### Computed Young's modulus, bulk modulus and mean nearest-neighbour distance across crystals of space group Pm-3m

The table below lists the Young's modulus, bulk modulus and mean nearest-neighbour distance of 12 crystals of space group Pm-3m, all calculated with PET-OMAD-S in UPET.

| crystal | Young's modulus (GPa) | bulk modulus (GPa) | mean nearest-neighbour distance (Å) |
|---|---|---|---|
| Ta3AlC | 159 | 211.3 | 2.295 |
| NbIn3N4 | 208 | 192.2 | 2.302 |
| Na4HF3 | 71 | 38.5 | 2.336 |
| S | 55 | 85.8 | 2.532 |
| Na8S3O | 44 | 31.2 | 2.622 |
| K4HF3 | 39 | 26.0 | 2.678 |
| Sc3GaPb | 97 | 55.7 | 2.706 |
| Ca3SiS | 76 | 45.3 | 2.805 |
| ScPb3Se4 | 58 | 56.5 | 2.978 |
| K4HCl3 | 26 | 17.2 | 3.081 |
| CaPb3Te4 | 54 | 41.9 | 3.208 |
| K4HBr3 | 22 | 15.5 | 3.221 |

The mean nearest-neighbour distance mostly runs against the Young's modulus: when the Young's modulus is higher, the mean nearest-neighbour distance is usually smaller. The trend does not hold for Sc3GaPb and S. Sc3GaPb has a higher Young's modulus than S (97 GPa and 55 GPa). Its mean nearest-neighbour distance of 2.706 Å is still larger than the 2.532 Å of S. If you sort by mean nearest-neighbour distance, K4HBr3 comes out on top with 3.221 Å, while Ta3AlC sits at the bottom with 2.295 Å.